Calculations with Quantum ESPRESSO at the LDA level have now been completed for 8 crystals of two elements, and the table gives their electronic permittivity and band gap. As input, the calculations used structures previously relaxed with PBE.

```
crystal    structure  electronic relative permittivity  band gap (eV)
Al2O3           R-3c                              3.30           5.79
HfO2        P4_2/nmc                              5.02           4.58
LiBr        wurtzite                              2.81           4.54
Si3N4          I-43d                              4.73           3.90
AlN      zinc blende                              4.57           3.25
TiO2        I4_1/amd                              6.80           2.02
TiO2        P4_2/mnm                              8.05           1.77
Zr3N4          I-43d                              7.35           1.43
```

For band gap, the range runs from 1.43 eV for Zr3N4 up to 5.79 eV for Al2O3. As a rule, a higher electronic permittivity goes along with a smaller band gap in this table. Against this trend, HfO2 has a higher electronic permittivity than AlN (5.02 and 4.57), but its band gap of 4.58 eV is larger than the 3.25 eV of AlN.

Usually, LDA gives band gaps that are smaller than those measured.